## Comparing minimum direct gaps across crystals of two elements

We used ABINIT 10.8.3 with WC to calculate the minimum direct gaps of 8 crystals of two elements. The table shows what came out. Before these calculations, the crystal structures had been relaxed with r2SCAN. Unlike the other columns, the mean atomic mass is taken from the formula and not from the calculations.

| crystal | structure | minimum direct gap (eV) | mean atomic mass (u) |
|---|---|---|---|
| BeO | P4_2/mnm | 7.1 | 13 |
| CO2 | P6_222 | 6.4 | 15 |
| SiO2 | P6_222 | 6.0 | 20 |
| LiN3 | C2/m | 4.1 | 12 |
| SnO2 | P6_222 | 2.0 | 50 |
| AlAs | zinc blende | 1.9 | 51 |
| TlS | I4/mcm | 0.9 | 118 |
| ZnO | wurtzite | 0.7 | 41 |

Looking at the minimum direct gap, the two ends are BeO (7.1 eV) and ZnO (0.7 eV). Crystals with a higher mean atomic mass mostly have a smaller minimum direct gap. One case that goes against this is CO2 compared with LiN3. With a mean atomic mass of 15 u against 12 u, CO2 has the higher mean atomic mass, but its minimum direct gap of 6.4 eV is larger than the 4.1 eV of LiN3.